### Calculated density of states near the Fermi level, defect formation energy and outward shift of the neighbours of tin vacancies

Each of the 12 tin vacancies in this table comes with its density of states near the Fermi level, defect formation energy and outward shift of the neighbours, as calculated with PBEsol in the unnamed plane-wave code.

```
crystal      crystal structure                                       defect  DOS within 0.4 eV of the Fermi level (states/eV per atom)  defect formation energy (eV)  mean outward shift of neighbours (Å)
SnC                        R3m   Sn vacancy (site 2 of 4), cell of 31 atoms                                                       0.12                         3.944                                 0.167
TaSn2SeS5                    –          Sn vacancy, sheet, cell of 35 atoms                                                       0.15                         3.185                                 0.168
Si4Ge3Sn4C5                 Pm   Sn vacancy (site 1 of 4), cell of 31 atoms                                                       0.18                         2.681                                 0.242
Si2GeSnC2                 P3m1                 Sn vacancy, cell of 23 atoms                                                       0.24                         3.898                                 0.020
SiGe2Sn                 Pmn2_1                 Sn vacancy, cell of 31 atoms                                                       0.25                         2.367                                -0.451
Si2Ge3Sn                  P3m1                 Sn vacancy, cell of 23 atoms                                                       0.26                         1.750                                -0.417
AgSnBi                    R-3m                 Sn vacancy, cell of 23 atoms                                                       0.32                         1.234                                -0.141
La3Co4Sn13               Pm-3n  Sn vacancy (12-fold site), cell of 39 atoms                                                       0.40                         0.222                                 0.031
Mg3Sn                 P6_3/mmc                 Sn vacancy, cell of 23 atoms                                                       0.43                         1.584                                -0.032
La2ZnPd2Sn                  Pc                 Sn vacancy, cell of 23 atoms                                                       0.70                         2.149                                -0.309
Ti2ZnSn                   Pmmm                 Sn vacancy, cell of 31 atoms                                                       0.88                         2.276                                -0.045
EuSn3               Cu3Au type   Sn vacancy (site 2 of 2), cell of 31 atoms                                                       1.21                         0.397                                -0.033
```

There is a clear tendency here for a higher defect formation energy to come with a lower density of states near the Fermi level. The trend does not hold for the Sn vacancy in Ti2ZnSn and the Sn vacancy in AgSnBi. With 2.276 eV against 1.234 eV, the Sn vacancy in Ti2ZnSn is the one whose defect formation energy is higher, but its density of states near the Fermi level is higher (0.88 states/eV per atom against 0.32 states/eV per atom). The 3 crystals that contain carbon have a mean density of states near the Fermi level of 0.18 states/eV per atom, compared with 0.51 states/eV per atom for the rest.